**Table of ionisation energy, electron affinity and band gap for films that contain phosphorus**

For 6 films that contain phosphorus, the ionisation energy, electron affinity and band gap below were calculated with LDA in Quantum ESPRESSO. Geometries were relaxed with PBEsol in a preceding step.

| crystal | crystal structure | film | ionisation energy (eV) | electron affinity (eV) | band gap (eV) |
|---|---|---|---|---|---|
| BaP2C(10-10) | R-3m | 9.0 Å | 4.668 | 3.8 | 0.834 |
| GaBP2(11-20) | P3m1 | 7.0 Å | 5.363 | 4.5 | 0.863 |
| Al5As3P2(100) | I-4m2 | 7.9 Å | 5.647 | 4.6 | 1.081 |
| Al4GaP5(11-20) | R3m | 7.7 Å | 5.848 | 4.6 | 1.232 |
| InP(110) | zinc blende | 4.2 Å | 5.541 | 3.9 | 1.624 |
| Ga2PN(100) | Pmn2_1 | 7.0 Å | 5.826 | 4.0 | 1.848 |

The ionisation energy tends to be higher where the electron affinity is larger. Compare GaBP2(11-20) and InP(110): the electron affinity is 4.5 eV against 3.9 eV, the ionisation energy 5.363 eV against 5.541 eV, so GaBP2(11-20) combines a larger electron affinity with an ionisation energy that is lower.